For 11 sheets that contain sulfur, the mean nearest-neighbour distance, minimum direct gap, energy above the bulk and layer spacing were calculated with rev-vdW-DF2, using VASP 6.6.1. The results are given in the following table.

```
crystal	form	mean nearest-neighbour distance (Å)	minimum direct gap (eV)	energy above the bulk (J/m²)	layer spacing (Å)
W2MoS6	2 layers	2.41	1.3	0.38	6.1869
ZrSeS	3 layers	2.61	1.2	0.34	5.9989
In3Se2S	2 layers	2.62	1.1	0.27	8.2911
PtSnS4	3 layers	2.44	1.0	0.31	5.5657
W2Te3S	2 layers	2.57	1.0	0.33	7.1413
WMoTe3S	2 layers	2.57	0.7	0.37	7.0014
ZrSn2Se3S3	2 layers	2.61	0.5	0.29	6.0866
Ge5Sn3Se4S4	2 layers	2.54	0.5	0.51	11.1069
ZrSO	2 layers	2.28	0.4	0.60	5.2336
CdSnS2	3 layers	2.56	0.4	0.33	7.6934
Sb2S3	3 layers	2.72	0.4	0.32	9.1744
```

The energy above the bulk ranged from 0.27 J/m² for In3Se2S to 0.60 J/m² for ZrSO. A tendency was apparent for the energy above the bulk to be lower in crystals whose mean nearest-neighbour distance was larger.

A comparison of ZrSeS and PtSnS4 gave a contrary result: ZrSeS had a larger mean nearest-neighbour distance (2.61 Å, against 2.44 Å for PtSnS4), but its energy above the bulk was higher (0.34 J/m², against 0.31 J/m²). Sb2S3 and ZrSn2Se3S3 also departed from the tendency: the mean nearest-neighbour distance of Sb2S3 was larger (2.72 Å compared with 2.61 Å), but its energy above the bulk (0.32 J/m²) was higher than the energy above the bulk of ZrSn2Se3S3 (0.29 J/m²).